## Screening results: minimum direct gap and electron affinity for films that contain indium

The table below lists the minimum direct gap and electron affinity of 19 films that contain indium, all calculated with WC in SIESTA. We took structures that had already been relaxed with PBEsol.

| crystal | crystal structure | film | minimum direct gap (eV) | electron affinity (eV) |
|---|---|---|---|---|
| La2ScInO6(010) | P2_1/c | 11.7 Å | 2.996 | 2.67 |
| AlInO3(11-20) | R3m | 6.5 Å | 1.659 | 4.90 |
| Ga2InN3(100) | Cmc2_1 | 9.9 Å | 1.361 | 4.72 |
| GaIn4Sb5(100) | Imm2 | 4.6 Å | 1.272 | 3.59 |
| Al3Ga2InAs6(010) | Cm | 18.3 Å | 1.143 | 4.17 |
| GaIn4As5(11-20) | R3m | 8.5 Å | 1.020 | 3.90 |
| In2AsP(110) | – | 9 Å, P at the surface | 1.000 | 4.07 |
| InBSbP(11-20) | P3m1 | 3.9 Å | 0.999 | 4.15 |
| AlIn2As3(010) | Imm2 | 18.9 Å | 0.846 | 4.07 |
| GaInN2(11-20) | P3m1 | 10.1 Å | 0.839 | 4.52 |
| In2TeC(11-20) | R3m | 7.9 Å | 0.793 | 4.05 |
| Sc3In2N5(110) | C2/m | 9.1 Å | 0.749 | 2.97 |
| InAs(110) | zinc blende | 10.8 Å | 0.737 | 4.09 |
| Ga3InC3(11-20) | P-6m2 | 3.4 Å | 0.689 | 4.00 |
| In2PN(110) | Pmc2_1 | 13.3 Å | 0.634 | 4.54 |
| InTe(101) | I4/mcm | 5.4 Å | 0.556 | 4.03 |
| Sc3InN4(11-20) | R-3m | 8.0 Å | 0.528 | 2.98 |
| Sc2InN3(001) | Immm | 19.2 Å | 0.459 | 3.01 |
| In2AsN(110) | – | 9 Å, N at the surface | 0.219 | 4.58 |

The electron affinity spans from 2.67 eV for La2ScInO6(010) up to 4.90 eV for AlInO3(11-20). In this table, the minimum direct gap and the electron affinity show no clear relation to each other.